# Calculated refractive indices at 589 nm with excitons, crystals that contain lutetium

This entry records the refractive indices at 589 nm with excitons of 8 crystals that contain lutetium. The values came from HSE06+BSE calculations run in VASP. Structures used here came from an earlier relaxation with r2SCAN. The mean atomic mass was added from the formula and did not come from the calculations.

\begin{tabular}{lrrr}
\hline
crystal & structure & mean atomic mass (u) & refractive index at 589 nm, with excitons \\
\hline
LuScIn2N4 & P2/m & 63.2 & 3.00 \\
Lu2ScAlO6 & C2/m & 51.8 & 2.13 \\
LuGaIn2O6 & P-6m2 & 57.0 & 2.14 \\
LuAlO3 & R-3c & 50.0 & 2.07 \\
LaLuAl2O6 & P4/mmm & 46.4 & 2.17 \\
Ba2LuSbO6 & Fm-3m & 66.7 & 2.09 \\
LuYO3 & Pnma & 62.4 & 2.03 \\
Lu2O3 & C2/m & 79.6 & 2.11 \\
\hline
\end{tabular}

The refractive index at 589 nm with excitons was highest for LuScIn2N4 (3.00) and lowest for LuYO3 (2.03). In this table, knowing the mean atomic mass of a crystal said little about its refractive index at 589 nm with excitons. Although the mean atomic mass was almost equal for LuScIn2N4 and LuYO3 (63.2 u, 62.4 u), the refractive index at 589 nm with excitons was 3.00 for LuScIn2N4 and 2.03 for LuYO3.